**The maximum zone-centre phonon frequency without LO shift and volume per atom of crystals that contain caesium**

This section records the maximum zone-centre phonon frequency without LO shift and volume per atom calculated for 10 crystals that contain caesium. All values came from PET-OMat-S+D3(BJ) calculations carried out in UPET.

```
crystal       structure  max. phonon at Γ, no LO shift (cm⁻¹)  volume per atom (Å³)
CsRbPb2I6        Pmn2_1                                   119                43.379
CsHgSb         P6_3/mmc                                   125                40.244
CsRbPb2Br6       P4/mmm                                   160                41.380
CsRbIn2BrCl5       Imm2                                   244                33.902
Cs2Cd3As2Se      P6/mmm                                   256                62.140
Cs3La3Si2Cl4         Cc                                   304                37.200
Cs4MnAs2Cl12       R-3m                                   317                29.362
CsInP2S6           Imm2                                   626                26.573
Cs2BiAsO4            C2                                   637                23.318
CsKMnH6           F-43m                                  1701                17.458
```

On the whole, where the maximum zone-centre phonon frequency without LO shift was higher, the volume per atom was smaller. This tendency did not hold for Cs2Cd3As2Se and CsHgSb. Although Cs2Cd3As2Se had the higher maximum zone-centre phonon frequency without LO shift (256 cm⁻¹ against 125 cm⁻¹), its volume per atom of 62.140 Å³ was larger than the 40.244 Å³ of CsHgSb.